## Density and volume per atom of crystals of space group Pm-3m, calculated values

For this sheet I ran PBE calculations in VASP 6.6.1 on 7 crystals of space group Pm-3m. The table gives the resulting density and volume per atom. Unlike the other columns, the mean atomic mass comes from the formula and not from any calculation.

| crystal | mean atomic mass (u) | density (g/cm³) | volume per atom (Å³) |
|---|---|---|---|
| SiAs4 | 65.6 | 5.084 | 21.41 |
| Mg2Zr3 | 64.5 | 4.004 | 26.73 |
| Ba3AlP | 94.0 | 3.280 | 47.59 |
| Gd | 157.2 | 7.525 | 34.70 |
| Si2F3 | 22.6 | 2.463 | 15.26 |
| SnP4 | 48.5 | 3.295 | 24.45 |
| Cs2Ge3 | 96.7 | 3.640 | 44.13 |

In most cases, the crystal with the higher mean atomic mass also has the larger volume per atom. Not every pair follows this. For Gd the mean atomic mass is 157.2 u and for Ba3AlP it is 94.0 u, so Gd has the higher mean atomic mass, yet the volume per atom of Gd, 34.70 Å³, is smaller than that of Ba3AlP, 47.59 Å³. In this table Ba3AlP has the largest volume per atom, 47.59 Å³, and Si2F3 the smallest, 15.26 Å³.